### Elastic constant C12, elastic constant C44 and Debye temperature for a set of crystals that contain hafnium

Calculations with VASP at the LAK level furnish the elastic constant C12, elastic constant C44 and Debye temperature of the 8 crystals that contain hafnium collected in the following table.

| crystal | C12 (GPa) | C44 (GPa) | elastic Debye temperature (K) |
|---|---|---|---|
| SrHfSe3 (cubic perovskite) | 38.2 | 25.84 | 254 |
| SrHfO3 (cubic perovskite) | 84.5 | 90.42 | 521 |
| HfO2 (fluorite) | 98.0 | 68.16 | 501 |
| SrHfS3 (cubic perovskite) | 42.6 | 33.58 | 336 |
| HfSiC2 (P-4m2) | 58.6 | 43.96 | 410 |
| HfC (rock salt) | 111.1 | 192.67 | 562 |
| HfPbO3 (cubic perovskite) | 97.3 | 81.75 | 420 |
| HfPtSi (half-Heusler) | 131.4 | 89.02 | 313 |

No crystal in the table exceeds HfC in Debye temperature (562 K), and none falls below SrHfSe3 (254 K). There is a general tendency for the elastic constant C44 to be higher in those crystals whose Debye temperature is higher. Compare HfO2 with HfPtSi. With 501 K against 313 K, HfO2 has a higher Debye temperature, yet its elastic constant C44 of 68.16 GPa is lower than the 89.02 GPa of HfPtSi. A mean Debye temperature of 481 K is found for the 3 crystals that contain oxygen, and one of 375 K for the remaining crystals.